**Summary of computed longitudinal speed of sound, mean nearest-neighbour distance and Poisson's ratio for crystals with the rock-salt structure that contain nitrogen**

We calculated the longitudinal speed of sound, mean nearest-neighbour distance and Poisson's ratio of 8 crystals with the rock-salt structure that contain nitrogen with AM05 as implemented in VASP, and the values are collected in the table.

| crystal | longitudinal speed of sound (km/s) | mean nearest-neighbour distance (Å) | Poisson's ratio |
|---|---|---|---|
| HfN | 6.09 | 2.242 | 0.252 |
| InN | 6.07 | 2.323 | 0.259 |
| ZrN | 8.10 | 2.275 | 0.247 |
| LaN | 5.58 | 2.626 | 0.274 |
| ScN | 9.94 | 2.236 | 0.190 |
| TiN | 10.15 | 2.103 | 0.231 |
| NbN | 7.78 | 2.203 | 0.333 |
| AlN | 11.75 | 2.021 | 0.163 |

On the whole, the longitudinal speed of sound and the mean nearest-neighbour distance moved in opposite directions: crystals whose longitudinal speed of sound was higher mostly had a smaller mean nearest-neighbour distance. The trend was broken by ZrN and HfN: although the longitudinal speed of sound was higher for ZrN (8.10 km/s) than for HfN (6.09 km/s), the mean nearest-neighbour distance of ZrN was larger, at 2.275 Å against 2.242 Å. With 2.626 Å, LaN showed the largest mean nearest-neighbour distance of all entries. At the other end, the mean nearest-neighbour distance of AlN was 2.021 Å. Replacing one element by the next one down its group did not shift the mean nearest-neighbour distance in a consistent direction: TiN 2.103 Å, ZrN 2.275 Å, HfN 2.242 Å.